# Calculated Fermi velocity and density of states near the Fermi level for crystals of space group F-43m

Here we look at 8 crystals of space group F-43m. Their Fermi velocity and density of states near the Fermi level were calculated with PBE, using GPAW 26.7.0, and are given in the table. The mean atomic mass column is simply worked out from each formula.

```
crystal   mean Fermi velocity (×10⁵ m/s)  DOS within 0.2 eV of the Fermi level (states/eV per atom)  mean atomic mass (u)
InCu2Au                            13.09                                                       0.26                109.72
Li2InAu                            10.39                                                       0.31                 81.42
CuAgPdSn                            9.80                                                       0.34                 99.14
Ni2CuSn                             5.98                                                       0.58                 74.91
Ni2AgSn                             5.67                                                       0.63                 85.99
Ni2AuSn                             5.72                                                       0.64                108.27
NbAlAgRu                            2.43                                                       1.03                 82.21
MnCoNi2                             1.48                                                       1.46                 57.81
```

Of all the crystals in the table, MnCoNi2 has the highest density of states near the Fermi level (1.46 states/eV per atom) and InCu2Au the lowest (0.26 states/eV per atom). Crystals with a higher density of states near the Fermi level mostly have a lower Fermi velocity.

This does not hold for Ni2AuSn and Ni2AgSn, though: the density of states near the Fermi level of Ni2AuSn is higher (0.64 states/eV per atom compared with 0.63 states/eV per atom), yet its Fermi velocity is higher than that of Ni2AgSn (5.72 ×10⁵ m/s compared with 5.67 ×10⁵ m/s). We can follow a single element down its group in Ni2CuSn 0.58 states/eV per atom, Ni2AgSn 0.63 states/eV per atom, Ni2AuSn 0.64 states/eV per atom. The density of states near the Fermi level increases at each step. On average, the density of states near the Fermi level is 0.39 states/eV per atom for the 3 crystals that contain copper and 0.81 states/eV per atom for the rest.